Given below are effective hole mass and density of 9 crystals of space group P3m1, as calculated with PBE+D4 using CP2K.

```
crystal     hole mass (mₑ)  density (g/cm³)
Cu2AuI3              0.323             6.70
Zn3HgSe2S2           0.245             5.63
Cd2SeS               0.253             5.17
ZnCd5Se3S3           0.273             5.07
Al2InSb2As           0.102             4.65
AlGaTeSe             0.177             4.61
Al2SbAs              0.233             4.01
Al4TeSe2S            0.309             3.52
AlBN2                0.824             3.32
```

No clear relation between the density and the effective hole mass is seen in this table. The mean density is 4.02 g/cm³ for the 5 crystals that contain aluminium and 5.64 g/cm³ for all others. The density ranges from 3.32 g/cm³ for AlBN2 to 6.70 g/cm³ for Cu2AuI3.